**Crystals of three elements: formation energy and volume per atom**

This table covers 10 crystals of three elements. For each crystal it gives formation energy and volume per atom. The values come from PBEsol calculations run in VASP 6.6.1.

<table>
<tr><th>crystal</th><th>structure</th><th>formation energy (eV/atom)</th><th>volume per atom (Å³)</th></tr>
<tr><td>LaNbSe4</td><td>I4_1/a</td><td>-1.06</td><td>27.506</td></tr>
<tr><td>Ge3Sn4C</td><td>Amm2</td><td>0.37</td><td>25.057</td></tr>
<tr><td>Mg3SeS2</td><td>P31m</td><td>-1.35</td><td>23.665</td></tr>
<tr><td>HfTa3Se8</td><td>I-42m</td><td>-0.48</td><td>21.437</td></tr>
<tr><td>NbAl3Mo4</td><td>P4/mmm</td><td>-0.04</td><td>15.480</td></tr>
<tr><td>Li2InCu</td><td>Heusler</td><td>-0.12</td><td>14.849</td></tr>
<tr><td>Si3GeO8</td><td>C2</td><td>-2.58</td><td>14.777</td></tr>
<tr><td>Pd4SiGe</td><td>Pmc2_1</td><td>-0.66</td><td>14.418</td></tr>
<tr><td>ZrHf2C3</td><td>P2_1/m</td><td>-1.00</td><td>12.384</td></tr>
<tr><td>Mo2Si5C7</td><td>R3m</td><td>0.01</td><td>10.966</td></tr>
</table>

The volume per atom is largest for LaNbSe4 (27.506 Å³) and smallest for Mo2Si5C7 (10.966 Å³). In this table, the formation energy and the volume per atom show no clear relation. Of the crystals in the table, 3 contain selenium. Their mean volume per atom is 24.203 Å³. For the rest the mean is 15.419 Å³.